The table lists the minimum optical phonon frequency, Fermi velocity and volume per atom of 6 crystals of three elements, calculated with r2SCAN in the unnamed code. The values of mean atomic mass were taken from the formulas and were not part of the computed results.

| crystal | structure | min. optical phonon at Γ (cm⁻¹) | mean Fermi velocity (×10⁵ m/s) | volume per atom (Å³) | mean atomic mass (u) |
|---|---|---|---|---|---|
| NiAgO2 | R-3m | 94 | 2.552 | 11.32 | 49.6 |
| Zn2NiCu | Pmmm | 138 | 6.980 | 12.01 | 63.2 |
| Fe2RuSn | F-43m | 184 | 3.700 | 14.28 | 82.9 |
| TaNbMo2 | Cmm2 | 98 | 6.071 | 16.71 | 116.4 |
| TaWMo2 | F-43m | 188 | 7.588 | 16.19 | 139.2 |
| TaRhW2 | P4/mmm | 100 | 4.207 | 15.99 | 162.9 |

- When the crystals were compared pairwise, the one with the larger volume per atom usually also had the higher mean atomic mass.
- The trend was broken by TaNbMo2 and TaRhW2: although the volume per atom was larger for TaNbMo2 (16.71 Å³) than for TaRhW2 (15.99 Å³), the mean atomic mass of TaNbMo2 was lower, at 116.4 u against 162.9 u.
- The mean volume per atom was 16.30 Å³ among the 3 crystals that contain tantalum and 12.54 Å³ among those that did not.